### Calculated formation energy, band gap and density of states near the Fermi level of crystals that contain scandium

The table lists the formation energy, band gap and density of states near the Fermi level of 8 crystals that contain scandium, which we calculate with PBEsol in Quantum ESPRESSO.

| crystal | formation energy (eV/atom) | band gap (eV) | DOS within 0.2 eV of the Fermi level (states/eV per atom) |
|---|---|---|---|
| Sc6NiTe2 (P-62m) | -0.74 | 0.00 | 1.283 |
| ScHfSi (P6_3/mmc) | -0.55 | 0.00 | 0.969 |
| ScVAlC (P-6m2) | -0.50 | 0.00 | 0.509 |
| ScTaGa2As2 (F222) | -0.46 | 0.00 | 0.399 |
| NaScMn4As4 (C2/m) | -0.37 | 0.00 | 0.611 |
| ScCd3 (P6_3/mmc) | -0.26 | 0.00 | 0.582 |
| Sc2CoSiP4 (P-6m2) | -0.22 | 0.00 | 0.832 |
| ScTaAl2 (Pmn2_1) | -0.16 | 0.00 | 0.628 |

The largest value of the formation energy belongs to ScTaAl2 (-0.16 eV/atom) and the smallest to Sc6NiTe2 (-0.74 eV/atom). The density of states near the Fermi level does not follow the formation energy in any clear way across these crystals.